Table of calculated longitudinal speed of sound, maximum zone-centre phonon frequency without LO shift and transverse speed of sound: crystals of space group Pc

The longitudinal speed of sound, maximum zone-centre phonon frequency without LO shift and transverse speed of sound of 9 crystals of space group Pc are listed in the table below. All values were calculated with PET-OMat-S in UPET.

| crystal | longitudinal speed of sound (km/s) | max. phonon at Γ, no LO shift (cm⁻¹) | transverse speed of sound (km/s) |
|---|---|---|---|
| AlGaAg2Te4 | 3.4 | 303.12 | 1.7 |
| HfVS4 | 5.1 | 365.47 | 2.6 |
| HfTiS4 | 5.3 | 373.54 | 2.8 |
| ZrVO4 | 7.7 | 701.92 | 4.0 |
| HfVO4 | 6.6 | 726.08 | 3.5 |
| ZrWO4 | 6.5 | 729.61 | 3.5 |
| HfWO4 | 5.4 | 754.88 | 2.9 |
| TiVO4 | 8.5 | 756.11 | 4.8 |
| Zn2SiGeN4 | 7.7 | 839.41 | 4.4 |

In most cases, the transverse speed of sound is higher where the longitudinal speed of sound is higher.